**Results for films that contain nitrogen: density of states near the Fermi level and surface energy**

Calculations with PBEsol in Quantum ESPRESSO provided the density of states near the Fermi level and surface energy of the 10 films that contain nitrogen collected in the following table.

```
crystal,crystal structure,film,DOS within 0.2 eV of the Fermi level (states/eV per atom),surface energy (J/m²)
ScN(001),rock salt,15.7 Å,0.0,1.3
Zr5C2N3(100),C2/m,7.3 Å,0.3,2.1
Ti3CN2(010),Immm,8.5 Å,0.3,1.6
V2N3(10-10),P-3m1,7.2 Å,0.4,2.4
Zr2Hf3N5(010),Immm,6.8 Å,0.4,1.7
HfTiNbN3(010),Imm2,8.7 Å,0.4,1.6
TaNb2N3(010),Amm2,8.8 Å,0.5,3.3
TaNb3N4(100),Imm2,7.3 Å,0.5,3.3
Ta2Nb2CN3(010),C2/m,7.5 Å,0.6,3.2
Ti2V2CN(100),C2/m,3.4 Å,1.2,2.7
```

Taken as a group, the 3 crystals that contain tantalum reach a mean surface energy of 3.3 J/m². The mean for the rest of the table is 1.9 J/m². The table shows a tendency for the density of states near the Fermi level to increase along with the surface energy, such that crystals with a higher surface energy mostly have a higher density of states near the Fermi level. Zr5C2N3(100) and HfTiNbN3(010) do not follow the tendency. The surface energy is 2.1 J/m² for Zr5C2N3(100) and 1.6 J/m² for HfTiNbN3(010), so higher for Zr5C2N3(100), while the density of states near the Fermi level of Zr5C2N3(100) (0.3 states/eV per atom) is lower than that of HfTiNbN3(010) (0.4 states/eV per atom).